Calculations with PBE+U in SIESTA 5.4.2 yield the volume per atom and minimum direct gap of 11 crystals that contain oxygen, which the table collects. The mean atomic mass is not a result of the calculations but follows directly from the formula.

| crystal | volume per atom (Å³) | minimum direct gap (eV) | mean atomic mass (u) |
|---|---|---|---|
| BaHf2PbO6 (Pmm2) | 14.79 | 3.5 | 79.8 |
| K2TaNbO6 (R3m) | 13.18 | 2.1 | 44.8 |
| Sr2TiPbO6 (I4/m) | 14.00 | 1.2 | 52.6 |
| HfTiPb2O6 (Fm-3m) | 13.59 | 2.5 | 73.7 |
| AlCuW2O8 (P2) | 10.85 | 1.1 | 48.9 |
| Sr2TiSnO6 (I4/m) | 13.16 | 2.6 | 43.8 |
| SnO2 (P3_221) | 17.79 | 1.6 | 50.2 |
| SiGeO4 (F-43m) | 19.70 | 3.6 | 27.5 |
| GaCuW2O8 (P2) | 11.27 | 0.9 | 52.4 |
| InCuW2O8 (P2) | 12.25 | 1.0 | 56.2 |
| Ti2CO6 (C222) | 15.77 | 3.3 | 22.6 |

- The minimum direct gap ranges from 0.9 eV for GaCuW2O8 to 3.6 eV for SiGeO4.
- A larger minimum direct gap is, for the most part, accompanied by a larger volume per atom.
- Sr2TiSnO6 and Sr2TiPbO6 depart from this pattern. The minimum direct gap is larger for Sr2TiSnO6 (2.6 eV) than for Sr2TiPbO6 (1.2 eV), yet the volume per atom of Sr2TiSnO6, at 13.16 Å³, is smaller than the 14.00 Å³ found for Sr2TiPbO6.
- The comparison of BaHf2PbO6 with SnO2 gives one more exception. The minimum direct gap is larger for BaHf2PbO6 (3.5 eV) than for SnO2 (1.6 eV), whereas BaHf2PbO6's volume per atom of 14.79 Å³ is smaller than the 17.79 Å³ found for SnO2.
- Averaged over the 3 crystals that contain tungsten, the minimum direct gap is 1.0 eV. Over the remaining crystals it is 2.5 eV.
- For AlCuW2O8 1.1 eV, GaCuW2O8 0.9 eV, InCuW2O8 1.0 eV, the minimum direct gap does not move steadily up or down as the changing element descends the group.